We computed the mean nearest-neighbour distance, density and band gap of 9 crystals of space group P1 at the GFN1-xTB level in tblite 0.8.0, and the table gathers the values. Unlike the calculated values, the mean atomic mass comes from the formula rather than from the calculations. It should be kept in mind that calculations like these do not show whether each of these crystals can be made, and some have so far existed only on paper.

```
crystal	mean atomic mass (u)	mean nearest-neighbour distance (Å)	density (g/cm³)	band gap (eV)
NbWMoS6	62.78	2.4155	6.2	0.0
GaB5AsN5	22.39	1.5413	3.0	0.0
Pt8SeS7	116.50	2.3674	10.7	0.2
Si6GeSn	44.98	2.4306	3.2	0.2
Si16Ge3C	33.96	2.3111	2.7	0.3
Si8GeSnC10	26.81	1.9272	3.9	1.9
HfSi4GeN8	33.97	1.7751	5.0	2.3
Si4GeSnN8	29.70	1.7738	4.4	2.4
Si9Ge3N16	24.81	1.7724	3.5	4.0
```

As a rule, though not a strict one, the mean nearest-neighbour distance increases along with the mean atomic mass. One exception is given by Pt8SeS7 and Si6GeSn: the mean atomic mass is higher for Pt8SeS7 (116.50 u) than for Si6GeSn (44.98 u), while the mean nearest-neighbour distance is smaller for Pt8SeS7 (2.3674 Å) than for Si6GeSn (2.4306 Å). At the top end of the mean nearest-neighbour distance values sits Si6GeSn with 2.4306 Å. At the bottom end is GaB5AsN5 with 1.5413 Å. Si16Ge3C (33.96 u) and HfSi4GeN8 (33.97 u) match closely in mean atomic mass. Their mean nearest-neighbour distance, however, is 2.3111 Å and 1.7751 Å, respectively.